The table covers 11 crystals of space group R-3m that contain oxygen. Their maximum atomic spin moment and band gap on the k-point mesh were not measured but calculated, using r2SCAN as implemented in VASP 6.6.1. Before these calculations, all structures were relaxed with PBE+U. Zero stands for any gap under 0.1 eV. Unlike the other columns, the mean atomic mass came directly from the formula of each crystal.

```json
[
  {"crystal": "Ba2MnB2O6", "mean atomic mass (u)": 40.7, "max. spin moment of an atom (μB)": 4.56, "gap on the k-point mesh (eV)": 3.5},
  {"crystal": "ZrMn6O8", "mean atomic mass (u)": 36.6, "max. spin moment of an atom (μB)": 4.49, "gap on the k-point mesh (eV)": 2.1},
  {"crystal": "MnCo6O8", "mean atomic mass (u)": 35.8, "max. spin moment of an atom (μB)": 2.94, "gap on the k-point mesh (eV)": 1.1},
  {"crystal": "Li4Co3TeO8", "mean atomic mass (u)": 28.8, "max. spin moment of an atom (μB)": 2.66, "gap on the k-point mesh (eV)": 0.8},
  {"crystal": "Y3Mn2Sb3O14", "mean atomic mass (u)": 43.9, "max. spin moment of an atom (μB)": 4.57, "gap on the k-point mesh (eV)": 0.8},
  {"crystal": "Na2Cr3BiO8", "mean atomic mass (u)": 38.5, "max. spin moment of an atom (μB)": 2.84, "gap on the k-point mesh (eV)": 0.5},
  {"crystal": "Li3Cr3NiO8", "mean atomic mass (u)": 24.2, "max. spin moment of an atom (μB)": 2.84, "gap on the k-point mesh (eV)": 0.4},
  {"crystal": "Li2Mn3RhO8", "mean atomic mass (u)": 29.3, "max. spin moment of an atom (μB)": 3.31, "gap on the k-point mesh (eV)": 0.0},
  {"crystal": "Li4Ni3BiO8", "mean atomic mass (u)": 33.8, "max. spin moment of an atom (μB)": 1.46, "gap on the k-point mesh (eV)": 0.0},
  {"crystal": "Mn3CrAg2O8", "mean atomic mass (u)": 40.0, "max. spin moment of an atom (μB)": 3.52, "gap on the k-point mesh (eV)": 0.0},
  {"crystal": "Mn3Zn2InO8", "mean atomic mass (u)": 38.5, "max. spin moment of an atom (μB)": 3.80, "gap on the k-point mesh (eV)": 0.0}
]
```

A larger maximum atomic spin moment tended to go with a higher mean atomic mass in this table. Not every pair followed it. Li3Cr3NiO8 had a larger maximum atomic spin moment than Li4Ni3BiO8 (2.84 μB against 1.46 μB), but a mean atomic mass of 24.2 u, which was lower than the 33.8 u of Li4Ni3BiO8.

Li2Mn3RhO8 compared with Na2Cr3BiO8 is an exception too. Although the maximum atomic spin moment of Li2Mn3RhO8 is larger (3.31 μB against 2.84 μB), its mean atomic mass is lower: 29.3 u against 38.5 u. Of the crystals in the table, 7 contain manganese. Their mean maximum atomic spin moment was 3.88 μB, against 2.45 μB for the others.